The calculations used PBE0 as implemented in PySCF 2.15.1. They were carried out for 8 crystals that contain aluminium. The table gives the resulting band gaps. The crystal structures had been relaxed with PBEsol before these calculations. The mean atomic mass was taken from the formula. The calculations do not affect it.

| crystal | structure | mean atomic mass (u) | band gap (eV) |
|---|---|---|---|
| ScAl3N4 | P-43m | 22.74 | 5.2 |
| AlIn2P3 | P3m1 | 58.26 | 2.7 |
| YAlN2 | P3m1 | 35.98 | 3.6 |
| Al3P2N | P3m1 | 26.15 | 1.6 |
| ScAl3N4 | P3m1 | 22.74 | 5.1 |
| AlIn2Sb3 | P3m1 | 103.65 | 1.4 |
| GaAlP2 | P-4m2 | 39.66 | 3.0 |
| AlIn2As3 | P3m1 | 80.23 | 1.5 |

No crystal in the table exceeds the band gap of ScAl3N4 (P-43m), which is 5.2 eV. None falls below that of AlIn2Sb3, which is 1.4 eV. The table shows a tendency. A higher mean atomic mass usually comes with a smaller band gap. Compare GaAlP2 with Al3P2N. GaAlP2 has the higher mean atomic mass of the two, 39.66 u against 26.15 u. Its band gap is still larger, 3.0 eV against 1.6 eV. This pair is an exception. Split the table into the 3 crystals that contain indium and the others. The mean band gap is 1.9 eV in the first group. It is 3.7 eV in the second. The series AlIn2P3 2.7 eV, AlIn2As3 1.5 eV, AlIn2Sb3 1.4 eV follows one group of the periodic table downward. Each step lowers the band gap.